Table of density, volume per atom and formation energy for crystals of space group Pn-3m

Here are 6 crystals of space group Pn-3m. For each I give the density, volume per atom and formation energy as I calculated them at the PBE level with Quantum ESPRESSO.

```
crystal	density (g/cm³)	volume per atom (Å³)	formation energy (eV/atom)
Hg2O	9.4	24.47	0.09
V2CoNi3Sn2	8.7	13.76	-0.07
Ag2O	6.9	18.60	-0.09
Cu2O	6.0	13.28	-0.39
Na2O	1.6	21.62	-0.96
Li2O	1.4	12.06	-1.58
```

Formation energy and density put these crystals in precisely the same order. Hg2O comes out on top in density at 9.4 g/cm³, while Li2O sits at the bottom with 1.4 g/cm³.